**Table of lattice parameter b and density of states near the Fermi level: crystals of space group Immm that contain nitrogen**

This table holds calculated lattice parameter b and density of states near the Fermi level for 8 crystals of space group Immm that contain nitrogen. The method is PBEsol, and the program is VASP.

| crystal | b (Å) | DOS within 0.2 eV of the Fermi level (states/eV per atom) |
|---|---|---|
| Nb4MoN5 | 4.351 | 0.46 |
| ZrNb2N3 | 4.430 | 0.38 |
| TiNb2N3 | 4.322 | 0.44 |
| HfNb2N3 | 4.389 | 0.31 |
| Ti2MoN3 | 4.230 | 0.45 |
| Zr2HfNb2N5 | 4.476 | 0.39 |
| Ti2TaN3 | 4.270 | 0.41 |
| ZrTi2N3 | 4.352 | 0.40 |

Density of states near the Fermi level ranges from 0.31 states/eV per atom for HfNb2N3 to 0.46 states/eV per atom for Nb4MoN5. The density of states near the Fermi level is mostly lower where the lattice parameter b is larger. Compare Nb4MoN5 with Ti2TaN3. With 4.351 Å, Nb4MoN5 has the larger lattice parameter b (against 4.270 Å), yet its density of states near the Fermi level of 0.46 states/eV per atom is higher than the 0.41 states/eV per atom of Ti2TaN3. Zr2HfNb2N5 and HfNb2N3 are another exception. Zr2HfNb2N5 has the larger lattice parameter b (4.476 Å against 4.389 Å), yet its density of states near the Fermi level is higher than that of HfNb2N3 (0.39 states/eV per atom against 0.31 states/eV per atom).